Point defects in crystals that contain selenium and their maximum shift of a host atom and outward shift of the neighbours

Below, 12 point defects in crystals that contain selenium are compared by their maximum shift of a host atom and outward shift of the neighbours. Every entry is a calculated result, obtained with PET-MAD-S 1.6 in UPET.

| crystal | crystal structure | defect | max. shift of a host atom (Å) | mean outward shift of neighbours (Å) |
|---|---|---|---|---|
| ZrSnSe4 | – | Se-on-Sn antisite, sheet, cell of 36 atoms | 0.08 | -0.04 |
| NaCuSe | P4/nmm | Na vacancy, cell of 23 atoms | 0.10 | -0.03 |
| GeSb2Te3Se | – | Te-on-Se antisite, sheet, cell of 28 atoms | 0.11 | 0.06 |
| PdSe | NiAs type | Se-on-Pd antisite, cell of 36 atoms | 0.12 | 0.09 |
| Pb2SeS | R-3m | Pb vacancy, cell of 27 atoms | 0.20 | 0.14 |
| MgSn2Pb2Se5 | Imm2 | Sn vacancy (site 2 of 2), cell of 29 atoms | 0.27 | 0.10 |
| Cd4TeSe2S | P3m1 | Cd vacancy (next to 3 Se and 1 Te), cell of 31 atoms | 0.27 | -0.22 |
| Sb2As2Te5Se | Cm | As vacancy (next to 6 Te), cell of 29 atoms | 0.43 | 0.22 |
| Sb2Se3 | – | Sb vacancy (6-fold site), sheet, cell of 29 atoms | 0.68 | 0.00 |
| Cd5Te3Se2 | Cm | Te vacancy (site 2 of 3), cell of 29 atoms | 0.88 | -0.17 |
| GeSe2 | – | Ge vacancy, sheet, cell of 35 atoms | 1.06 | 0.18 |
| GeSeS | – | Ge vacancy, sheet, cell of 47 atoms | 1.16 | -0.03 |

There is no discernible relation between the outward shift of the neighbours and the maximum shift of a host atom in these data.